For each of 15 crystals that contain titanium, the workflow calculated the Young's modulus, elastic constant C11 and volume per atom with MACE-MPA-0, using MACE 0.3.16. The results are collected in the following table.

```
crystal     structure  Young's modulus (GPa)  C11 (GPa)  volume per atom (Å³)
Ti2MnCN2         P3m1                  338.0      398.4                 9.159
NaLaTi2O6       Fm-3m                  260.7      340.5                11.899
TiNbCo6        P4/mmm                  253.2      293.9                11.924
BaSrHfTiO6   P4_2/mmc                  252.7      302.2                13.602
NaLaTi2O6      P4/mmm                  245.3      330.7                11.960
Sr3Ti2NbO9     P4/mmm                  243.4      327.1                12.762
Ti3InC          Pm-3m                  190.1      210.3                15.111
TiTaMo2          P4mm                  178.2      376.1                16.564
Sr2TiPbO6       Fm-3m                  177.4      253.3                13.889
Mg2ZrTiO6      P4/mmm                  174.0      262.6                12.723
Ti2ZnAg        P4/mmm                  115.4      154.6                16.492
ZrTi2Si2       I4/mmm                  115.3      146.6                16.561
TiCo        CsCl type                  115.0      199.3                13.270
TiCd2SnO6          R3                  107.5      246.5                12.912
Ti2CoCu        P4/mmm                   60.1      147.8                13.862
```

The highest elastic constant C11 in this set belongs to Ti2MnCN2 (398.4 GPa), and the lowest elastic constant C11 belongs to ZrTi2Si2 (146.6 GPa). For most pairs of crystals in the table, the one whose elastic constant C11 is higher also has the higher Young's modulus.

A counterexample appears with TiTaMo2 and TiNbCo6: with 376.1 GPa against 293.9 GPa, TiTaMo2 has the higher elastic constant C11, and still its Young's modulus is lower, at 178.2 GPa compared with 253.2 GPa. The comparison of Mg2ZrTiO6 with Ti3InC gives another exception. Although the elastic constant C11 of Mg2ZrTiO6 is higher at 262.6 GPa, against 210.3 GPa for Ti3InC, its Young's modulus of 174.0 GPa is lower than the 190.1 GPa found for Ti3InC. It should be kept in mind that these results do not show whether the crystals can all be made, as some are purely theoretical.